## Survey of crystals of space group P3m1 with respect to band gaps

Calculations with LDA in FLEUR MaX-R8.1 were carried out for 8 crystals of space group P3m1. The table gives the resulting band gaps. The crystal structures used in these calculations had previously been relaxed with rVV10. The mean atomic mass is obtained from the composition and does not depend on the calculations.

| crystal | mean atomic mass (u) | band gap (eV) |
|---|---|---|
| ScGe2SbSe5 | 78.5 | 0.585 |
| ScGe2SbTe5 | 105.6 | 0.435 |
| TaNbTeSe3 | 106.4 | 0.000 |
| In3Co2Au3 | 131.7 | 0.000 |
| ZrSnSeS3 | 64.2 | 0.431 |
| TaMoTeSe3 | 106.9 | 0.000 |
| MoSnSeS3 | 65.0 | 0.000 |
| ScGe2SbS5 | 52.5 | 0.772 |

As a rule, the crystals whose mean atomic mass is higher are those whose band gap is smaller. The tendency is not without exceptions. Not every pair follows the trend, however. ScGe2SbSe5 has a higher mean atomic mass than ZrSnSeS3, with 78.5 u compared with 64.2 u, but its band gap of 0.585 eV is larger than the 0.431 eV of ZrSnSeS3. The 3 crystals that contain germanium have a mean band gap of 0.597 eV, compared with 0.086 eV for the remaining ones.